### Table of band gaps for crystals of space group Cm

Calculations with MS2 in GPAW give the band gaps of the 11 crystals of space group Cm shown in the table. The calculations use structures relaxed earlier with PBEsol. The mean atomic mass follows directly from the composition and is not a result of the calculations.

```
crystal      band gap (eV)  mean atomic mass (u)
Al5Ga3N8               3.5                  28.5
Y2SiGeO7               4.9                  35.5
GeSn2Sb                0.0                 108.0
NaAsSe2                0.8                  64.0
CsRbTeSe4              1.2                  94.6
GaIn3As2P2             0.6                  78.2
AlGaSe3                1.1                  66.7
Sr3Ca4                 0.0                  60.5
AlSbN2                 1.2                  44.2
LuAlGa2O6              2.7                  43.7
Al2GaAu3Te6            0.0                 123.3
```

In most cases the band gap is smaller where the mean atomic mass is higher. The tendency does not hold for CsRbTeSe4 and Sr3Ca4: the mean atomic mass of CsRbTeSe4 is higher (94.6 u against 60.5 u), while its band gap is larger (1.2 eV against 0.0 eV).